For 17 crystals that contain magnesium, the transverse speed of sound, static permittivity, elastic constant C44 and elastic constant C13 were calculated with PBE, using VASP 6.6.1, and the results are collected in the following table.

```
crystal	structure	transverse speed of sound (km/s)	static relative permittivity	C44 (GPa)	C13 (GPa)
Mg2SeS	P-4m2	2.598	7.0	26.2	43.6
Mg3TeSeS	P3m1	2.248	7.6	12.8	27.7
MgZnO2	P-4m2	3.260	7.7	71.2	107.7
MgCdSeS	P3m1	2.062	8.6	14.5	33.6
MgZnCd2S4	I-4	2.330	9.0	30.1	49.7
Mg2SiSnN4	I-4	4.306	9.6	122.2	122.1
MgSiO3	R32	5.694	11.1	119.0	95.7
Mg4PBr5	P-62m	1.846	12.2	15.8	12.8
MgZnSiGeO6	R3	4.012	13.7	47.3	66.8
MgZnGe2O6	R3	3.722	14.2	49.3	76.2
Mg2TiSiO6	R3	5.066	14.8	81.8	79.6
MgHfO3	R-3	3.251	14.9	66.9	76.0
Mg2TiGeO6	R3	4.463	16.4	74.8	82.6
MgZrO3	R-3	3.918	16.6	64.5	74.4
CaMg2N2	P-3m1	5.027	18.3	85.6	51.7
MgZnSiSnO6	R3	3.414	18.4	34.4	17.4
Mg2ZnCdO4	P4mm	3.060	24.9	69.3	111.8
```

Crystals with a higher elastic constant C44 tend, on the whole, to have a higher transverse speed of sound as well. One departure concerns MgZnO2 and MgZnSiGeO6. With an elastic constant C44 of 71.2 GPa, MgZnO2 exceeds MgZnSiGeO6 (47.3 GPa), while its transverse speed of sound, at 3.260 km/s, is lower than that of MgZnSiGeO6, at 4.012 km/s.